### Computed net spin moment per atom outside the frozen 4f shells and formation energy for crystals that contain iron

For this sheet I ran PBE calculations in VASP on 8 crystals that contain iron. The table gives the resulting net spin moment per atom outside the frozen 4f shells and formation energy.

```
crystal     structure  net moment per atom, without frozen 4f (μB)  formation energy (eV/atom)
DyAl2Fe8Cu   I4_1/amd                                         1.37                       −0.09
TbAl8Fe4       I4/mmm                                         0.41                       −0.43
DyTiFe11         Imm2                                         1.63                       −0.08
TmFe9Cu2         R-3m                                         1.51                        0.12
Nd3AlFeS7        P6_3                                         0.00                       −1.86
Tm3V2Fe2         Pbcm                                         0.20                        0.10
DyCd3Fe8          R3m                                         1.53                        0.13
Sm3YFe8P8      P4/mmm                                         0.00                       −1.01
```

- The formation energy ranges from −1.86 eV/atom for Nd3AlFeS7 up to 0.13 eV/atom for DyCd3Fe8.
- Crystals with a higher formation energy mostly have a larger net spin moment per atom outside the frozen 4f shells as well.
- I note an exception in TmFe9Cu2 and DyTiFe11: TmFe9Cu2 has the higher formation energy (0.12 eV/atom, against −0.08 eV/atom for DyTiFe11), while its net spin moment per atom outside the frozen 4f shells of 1.51 μB is smaller than the 1.63 μB of DyTiFe11.